# Table of densities of states near the Fermi level for crystals of space group C2/m

For 11 crystals of space group C2/m, the densities of states near the Fermi level were calculated with LDA (VWN), using FLEUR, and the results are collected in the following table. The geometries entering these calculations come from an earlier relaxation with PBE. Unlike the other columns, the mean atomic mass is not calculated but taken from the formula.

```
crystal    mean atomic mass (u)  DOS within 0.2 eV of the Fermi level (states/eV per atom)
ZrHf3C2N2                    85                                                      0.244
NbW2Si6                      70                                                      0.280
Al2Cu                        39                                                      0.298
ZrHf2MoC4                    74                                                      0.359
Ti4CN3                       31                                                      0.380
Al5Ni                        32                                                      0.384
In2Cu3Sn2                    94                                                      0.407
Ti4NbN5                      35                                                      0.433
In2Au3Sn2                   151                                                      0.455
Ge3Sn4                       99                                                      0.477
TiAl5                        30                                                      0.532
```

TiAl5 shows the highest density of states near the Fermi level in the table (0.532 states/eV per atom), while the lowest belongs to ZrHf3C2N2 (0.244 states/eV per atom). In this table, the mean atomic mass and the density of states near the Fermi level show no clear relation. Averaged over the 3 crystals that contain titanium, the density of states near the Fermi level is 0.448 states/eV per atom. For the remaining crystals the mean is 0.363 states/eV per atom.